Crystals that contain selenium: Poisson's ratio, volume per atom and bulk modulus

This table covers 10 crystals that contain selenium. For each one it gives the Poisson's ratio, volume per atom and bulk modulus. We calculated these with rev-vdW-DF2, using CP2K.

```
crystal       structure  Poisson's ratio  volume per atom (Å³)  bulk modulus (GPa)
TaSe2         CdI2 type             0.22                22.244                42.2
As2SeS2              Cm             0.22                22.321                32.4
Ge2SeS               Pm             0.24                22.699                41.2
Hf3Se5S            P31m             0.22                24.387                37.9
Pt3Te4Se2            R3             0.26                24.619                53.3
GeSe               R-3m             0.24                24.902                30.1
BaSe3            P4/mbm             0.25                27.781                44.7
GePbSe2             R3m             0.26                28.856                26.9
Sn2Pb2TeSe2S     P4/mmm             0.26                30.199                46.1
InSe           P6_3/mmc             0.28                30.611                25.9
```

Looking at the volume per atom and the bulk modulus together, we find no clear relation between them.